Data set: density of states near the Fermi level and work function of films that contain titanium

Each row holds one of 13 films that contain titanium, with its density of states near the Fermi level and work function as calculated by PBEsol in Quantum ESPRESSO. The crystal structures come from an earlier relaxation with PBE.

```
crystal,crystal structure,film,DOS within 0.2 eV of the Fermi level (states/eV per atom),work function (eV)
ZrTi4N5(001),I4/m,6.5 Å,0.46,2.87
TiN(001),rock salt,12.7 Å,0.37,3.02
LiTiO2(100),I4_1/amd,10.2 Å,0.38,2.24
Ti4GaCdSi2(010),–,"10 Å, Cd at the surface",0.92,4.29
HfTiSi2(110),P2_1/m,15.1 Å,0.58,3.44
TiNbO4(010),Cmmm,13.6 Å,0.60,4.50
Zr2TiN3(001),I4/mmm,20.3 Å,0.36,2.32
Ti2PdPt(100),–,"9 Å, Pd at the surface",1.26,4.37
ZrTiN2(100),Pmmn,9.3 Å,0.46,3.58
TiAl4(100),–,"11 Å, Al at the surface",0.56,4.48
TiSi(100),Pnma,16.3 Å,0.52,3.00
TiIrSi2(100),Pmn2_1,7.9 Å,0.58,4.75
TiPt(100),Pmma,9.3 Å,1.23,4.44
```

Ti2PdPt(100) has the highest density of states near the Fermi level in the table, at 1.26 states/eV per atom, and Zr2TiN3(001) has the lowest, at 0.36 states/eV per atom. In most cases, a crystal whose density of states near the Fermi level is higher also has a larger work function. The tendency does not hold for Ti2PdPt(100) and TiIrSi2(100). Although Ti2PdPt(100) has a higher density of states near the Fermi level (1.26 states/eV per atom, against 0.58 states/eV per atom for TiIrSi2(100)), its work function of 4.37 eV is smaller than the 4.75 eV of TiIrSi2(100). The mean density of states near the Fermi level is 0.41 states/eV per atom among the 4 crystals that contain nitrogen and 0.74 states/eV per atom among the others.